For 6 crystals of space group Pm-3m that contain boron we calculated the density and lattice parameter a with optB88-vdW in CP2K, and the results are gathered in the table below. Note on the columns: the mean atomic mass follows from the formula alone and does not depend on the calculations.

| crystal | density (g/cm³) | mean atomic mass (u) | a (Å) |
|---|---|---|---|
| Sc3PbB | 5.74 | 70.6 | 4.674 |
| Sc3TlB | 5.69 | 70.0 | 4.673 |
| LaB6 | 4.70 | 29.1 | 4.160 |
| Sc3SnB | 4.37 | 52.9 | 4.649 |
| BaB6 | 4.28 | 28.9 | 4.281 |
| YB6 | 3.73 | 22.0 | 4.092 |

Sc3PbB shows the largest lattice parameter a in this set, 4.674 Å, and YB6 the smallest, 4.092 Å. On the whole, the mean atomic mass follows the lattice parameter a: where the lattice parameter a is larger, the mean atomic mass tends to be higher too. One exception to this is BaB6, which has a larger lattice parameter a than LaB6 (4.281 Å against 4.160 Å), yet its mean atomic mass of 28.9 u is lower than the 29.1 u of LaB6.